# Outward shift of the neighbours and maximum shift of a host atom across point defects in crystals that contain silicon

Listed are 13 point defects in crystals that contain silicon with their outward shift of the neighbours and maximum shift of a host atom, as calculated with PBEsol in GPAW 26.7.0.

```
crystal    crystal structure                                                                                         defect  mean outward shift of neighbours (Å)  max. shift of a host atom (Å)
Si5Ge3                  Pmm2  Si vacancy (next to 2 Ge and 2 Si), +1.5% biaxial strain in the (001) plane, cell of 31 atoms                                 -0.12                           0.22
TiTa2WSi4               Pmm2                                      Ta vacancy (next to 6 Si, 2 Ta and 4 W), cell of 31 atoms                                 -0.10                           0.27
Ge2SiN4               P2_1/m                                                            Ge-on-Si antisite, cell of 28 atoms                                  0.08                           0.09
Si3Ge                     Cm                                                     Si vacancy (site 4 of 9), cell of 23 atoms                                 -0.16                           0.33
SiGe5C2                 P3m1                                                      C vacancy (site 2 of 2), cell of 31 atoms                                 -0.28                           1.43
MoSi2                 P6_222                                                            Mo-on-Si antisite, cell of 27 atoms                                  0.02                           0.08
ZrSiO                 P4/nmm                                                                   Zr vacancy, cell of 23 atoms                                  0.18                           0.20
SiGeC                   Imm2                                            C vacancy (next to 2 Ge and 2 Si), cell of 29 atoms                                 -0.15                           0.29
SiGe2                   P3m1                                                     Ge vacancy (site 6 of 8), cell of 35 atoms                                 -0.48                           0.51
SiGeO4                  Cmmm                  Si-on-Ge antisite, −2.25% biaxial strain in the (001) plane, cell of 24 atoms                                 -0.06                           0.08
SiGe                    P3m1                                              Ge-on-Si antisite (site 4 of 4), cell of 32 atoms                                  0.03                           0.04
Si3Ge4Sn               P-43m                                                                   Sn vacancy, cell of 31 atoms                                 -0.33                           0.33
Si2Ge5C                 P3m1                                              C-on-Si antisite (next to 4 Ge), cell of 32 atoms                                 -0.26                           0.27
```

- The maximum shift of a host atom and the outward shift of the neighbours largely run against each other: a larger maximum shift of a host atom usually comes with a smaller outward shift of the neighbours.
- One exception is the Zr vacancy in ZrSiO compared with the Mo-on-Si antisite in MoSi2: its maximum shift of a host atom is larger (0.20 Å against 0.08 Å), but its outward shift of the neighbours is larger (0.18 Å against 0.02 Å).
- Of the crystals listed, the Zr vacancy in ZrSiO has the largest outward shift of the neighbours (0.18 Å) and the Ge vacancy in SiGe2 the smallest outward shift of the neighbours (-0.48 Å).